### Lattice parameter b and lattice parameter a computed for a set of crystals of space group Amm2 that contain tellurium

The lattice parameter b and lattice parameter a of 9 crystals of space group Amm2 that contain tellurium were computed at the AM05 level with SIESTA 5.4.2. The table below collects the results.

```
crystal        b (Å)  a (Å)
ZnCd3Te4        9.04  4.510
ZnCd3Te3Se      8.90  4.440
Cd3PbTe4        9.72  4.677
ZnSnPb6Te5Se3   8.87  4.431
ZnCd3TeSe3      8.57  4.313
Sn2Pb6Te5Se3    8.96  4.484
ZnCd3Te2Se2     8.80  4.352
Zn3CdTe4        8.75  4.364
Zn2Pb6Te5Se3    8.90  4.387
```

The calculated lattice parameter b was largest for Cd3PbTe4 (9.72 Å) and smallest for ZnCd3TeSe3 (8.57 Å). A larger lattice parameter b generally went together with a larger lattice parameter a. ZnCd3Te2Se2 was an exception when compared with Zn3CdTe4. Its lattice parameter b was larger, 8.80 Å against 8.75 Å, and yet its lattice parameter a was smaller, 4.352 Å against 4.364 Å. The 6 crystals that contain selenium had a mean lattice parameter b of 8.83 Å, the others one of 9.17 Å.